Data set: net spin moments per atom of crystals of two elements

We calculate the net spin moments per atom of 19 crystals of two elements with WC, running SIESTA 5.4.2, and collect the results in this table. We take the crystal structures from relaxations carried out with PBEsol. Unlike the other columns, the mean atomic mass follows from the formula rather than from the calculations.

```
crystal   structure  net moment per atom (μB)  mean atomic mass (u)
MnAu4          C2/m                     0.000                168.56
MnPt         P4/mmm                     0.000                125.01
Fe3Pt    Cu3Au type                     2.094                 90.65
Ni3Pd4         R-3m                     0.504                 85.97
LuNi5        P6/mmm                     0.245                 78.07
Fe7Pt          Cmmm                     2.134                 73.25
LaCo5        P6/mmm                     1.135                 72.26
Co3Pd          R-3m                     1.362                 70.80
Co3Mo      P6_3/mmc                     0.190                 68.19
ZrMn2      P6_3/mmc                     0.373                 67.03
MnZn4         Im-3m                     0.000                 63.29
CoCu         P4/mmm                     0.837                 61.24
CoNi         P4/mmm                     1.160                 58.81
CoNi           R-3m                     1.143                 58.81
Mn3Ga      P6_3/mmc                     0.796                 58.63
FeNi           R-3m                     1.630                 57.27
MnSi          P2_13                     0.453                 41.51
FeN          I4/mmm                     0.000                 34.93
CrN          I4/mmm                     0.000                 33.00
```

Knowing the net spin moment per atom of a crystal here tells little about its mean atomic mass. For the 4 crystals that contain iron, the net spin moment per atom averages 1.464 μB, compared with 0.547 μB for the rest.